Below are electron affinity and band gap of 9 films with (10-10) faces. The values come from WC calculations run in GPAW. All structures were relaxed with PBE before these calculations.

```
crystal         crystal structure              film  electron affinity (eV)  band gap (eV)
SiO2(10-10)                   R32             9.3 Å                   3.295          4.361
SiC(10-10)               wurtzite  13.4 Å, H-capped                   2.402          2.510
ZnS(10-10)               wurtzite            16.7 Å                   4.053          2.041
ZnTe(10-10)              wurtzite            11.3 Å                   3.708          1.559
CdSe(10-10)              wurtzite             7.6 Å                   4.438          1.348
GaP(10-10)               wurtzite            13.4 Å                   3.955          1.307
Al6As5P(10-10)               P31m             6.0 Å                   4.387          1.034
CdTe(10-10)                P3_221            13.3 Å                   3.608          1.014
Na3Sb(10-10)             P6_3/mmc             4.6 Å                   2.354          0.403
```

The table gives no clear connection between electron affinity and band gap. SiO2(10-10) has the largest band gap, 4.361 eV. Na3Sb(10-10) has the smallest, 0.403 eV.